Lattice parameter c and mean nearest-neighbour distance for a set of crystals of the NiAs type that contain tellurium

The table lists lattice parameter c and mean nearest-neighbour distance for 9 crystals of the NiAs type that contain tellurium. All values were calculated with MACE-MPA-0 in MACE.

\begin{tabular}{lrr}
\hline
crystal & c (Å) & mean nearest-neighbour distance (Å) \\
\hline
CaTe & 7.647 & 3.22 \\
InTe & 7.630 & 3.17 \\
YTe & 7.735 & 3.11 \\
ZrTe & 7.672 & 2.91 \\
CrTe & 6.388 & 2.86 \\
PdTe & 5.799 & 2.84 \\
TiTe & 7.261 & 2.80 \\
RhTe & 5.692 & 2.76 \\
FeTe & 5.012 & 2.60 \\
\hline
\end{tabular}

Mean nearest-neighbour distance ranges from 2.60 Å for FeTe up to 3.22 Å for CaTe. As a rule, the entries with a larger lattice parameter c are also those with a larger mean nearest-neighbour distance. Compare YTe with CaTe. YTe has the larger lattice parameter c, 7.735 Å against 7.647 Å, and still its mean nearest-neighbour distance of 3.11 Å is smaller than the 3.22 Å of CaTe.